# Calculated volume per atom and density of crystals of space group R3m that contain selenium

Calculated values (PET-MAD-S 1.6, UPET) of the volume per atom and density are listed for 10 crystals of space group R3m that contain selenium. Unlike the other columns, the mean atomic mass is not a result of the calculations but of the formula.

```
crystal,volume per atom (Å³),density (g/cm³),mean atomic mass (u)
Zn3Cd2Se2S3,23.04,4.86,68
ZnCdSeS,23.99,5.00,72
InCuSeS,22.65,5.30,72
InAgSeS,21.18,6.54,83
Mg2Cd2Te3Se,32.71,4.67,92
InAuSeS,21.18,8.29,106
ZnHgSe2,26.08,6.75,106
Cd3PbSe4,31.18,5.73,108
Cd4Te3Se,33.59,5.63,114
ZnPb3Te3Se,39.50,6.04,144
```

Though InAuSeS and Cd3PbSe4 differ little in mean atomic mass (106 u against 108 u), their volumes per atom differ clearly (21.18 Å³ against 31.18 Å³). Crystals with a higher mean atomic mass mostly have a larger volume per atom as well. An exception: the mean atomic mass of InAuSeS is higher than that of ZnCdSeS (106 u against 72 u), but its volume per atom is smaller (21.18 Å³ against 23.99 Å³). For the 3 crystals that contain tellurium, the volume per atom averages 35.27 Å³. For the remaining crystals it averages 24.19 Å³.

These calculations do not show whether all of these crystals can be made. Some of them exist only on paper.